## Mean nearest-neighbour distance, formation energy and density of states near the Fermi level, computed for crystals of space group P-62m that contain silicon

Here are 13 crystals of space group P-62m that contain silicon, and for each one we've got the mean nearest-neighbour distance, formation energy and density of states near the Fermi level, computed with PBEsol using Quantum ESPRESSO.

```
crystal      mean nearest-neighbour distance (Å)  formation energy (eV/atom)  DOS within 0.2 eV of the Fermi level (states/eV per atom)
TaMnSi                                     2.432                     -0.6086                                                      0.598
NbReSi                                     2.523                     -0.5532                                                      0.690
Ti3Co3Si2Ge                                2.393                     -0.7706                                                      0.735
Pt2Si                                      2.417                     -0.6661                                                      0.198
Ni6Si2B                                    2.211                     -0.5310                                                      0.438
NbCrSi                                     2.459                     -0.5492                                                      0.512
MnPdSi                                     2.399                     -0.3865                                                      0.693
Pt6Si2Ge                                   2.428                     -0.5555                                                      0.204
TiIrSi                                     2.483                     -1.0096                                                      0.683
NbMnSi                                     2.437                     -0.6241                                                      0.678
TiPdSi                                     2.498                     -0.8873                                                      0.558
Pt6Si2Pb                                   2.491                     -0.3226                                                      0.216
TiCoSi                                     2.389                     -0.8459                                                      0.714
```

The range of mean nearest-neighbour distance runs from 2.211 Å for Ni6Si2B up to 2.523 Å for NbReSi. If you try to line up mean nearest-neighbour distance against density of states near the Fermi level here, no pattern really shows up. TiPdSi and Pt6Si2Pb show that matching mean nearest-neighbour distance doesn't mean matching density of states near the Fermi level: 2.498 Å and 2.491 Å for mean nearest-neighbour distance, but 0.558 states/eV per atom and 0.216 states/eV per atom for density of states near the Fermi level.